# Crystals of three elements: volume per atom and density

The table below lists the volume per atom and density of 8 crystals of three elements, calculated with rigid-ion Morse in LAMMPS 22 Jul 2025. The mean atomic mass needed no calculation beyond the formula.

| crystal | structure | volume per atom (Å³) | density (g/cm³) | mean atomic mass (u) |
|---|---|---|---|---|
| Mg2TiO4 | P4_122 | 11.0 | 3.5 | 22.9 |
| MgAl2O4 | I4/mmm | 9.8 | 3.4 | 20.3 |
| Li8GeO6 | P6_3cm | 9.6 | 2.6 | 14.9 |
| Mg3MnO4 | Pm-3m | 9.9 | 4.0 | 24.0 |
| Ti2Sn3O10 | Cmm2 | 11.4 | 6.0 | 40.8 |
| MgSn2O5 | Cmcm | 13.0 | 5.5 | 42.7 |
| SrCa3O4 | Pm-3m | 14.5 | 3.9 | 34.0 |
| GeSn3O8 | I-42m | 11.2 | 6.9 | 46.4 |

Crystals with a larger volume per atom mostly had a higher mean atomic mass as well, though not in every case. An exception to this was found in SrCa3O4 compared with GeSn3O8: 14.5 Å³ against 11.2 Å³ for the volume per atom, which is larger for SrCa3O4, but 34.0 u against 46.4 u for the mean atomic mass, which is lower for SrCa3O4.